**Crystals that contain manganese: formation energy and density**

For 10 crystals that contain manganese, we calculated formation energy and density with r2SCAN in the unnamed plane-wave code. The results are in the table. The column with mean atomic mass needs no calculation. The formula fixes it.

```
crystal           structure  formation energy (eV/atom)  density (g/cm³)  mean atomic mass (u)
MnAl2Re3               Amm2                     -0.2000             13.6                 111.3
MnCoPtGe              F-43m                     -0.3736             11.5                  95.4
MnCo                WC type                      0.3995              9.4                  56.9
MnGaNiRh               Pmmm                     -0.5079              9.1                  71.6
TiMnCo4Sn2           P4/nmm                     -0.2734              8.8                  72.0
Mn4Co3Ni             P4/mmm                     -0.2024              8.1                  56.9
Mn4Al4CoNi3Si4        P-43m                     -0.3464              6.4                  42.2
MnN             zinc blende                     -0.2460              6.1                  34.5
MnAl2Si            P6_3/mmc                     -0.1961              4.2                  34.2
BaMnF6                Fm-3m                     -3.2893              3.0                  38.3
```

In density, BaMnF6 sits at the bottom with 3.0 g/cm³. MnAl2Re3 sits at the top with 13.6 g/cm³. Where the mean atomic mass is higher, the density is usually higher too. TiMnCo4Sn2 and MnCo break the trend. With 72.0 u, the mean atomic mass of TiMnCo4Sn2 is higher than the 56.9 u of MnCo. The density of TiMnCo4Sn2 is lower, though: 8.8 g/cm³ against 9.4 g/cm³. TiMnCo4Sn2 is less dense than MnCo even with heavier atoms. Each atom takes up 13.6 Å³, against 10.1 Å³ in MnCo. Density is the mean atomic mass over the volume per atom, so the extra room decides it.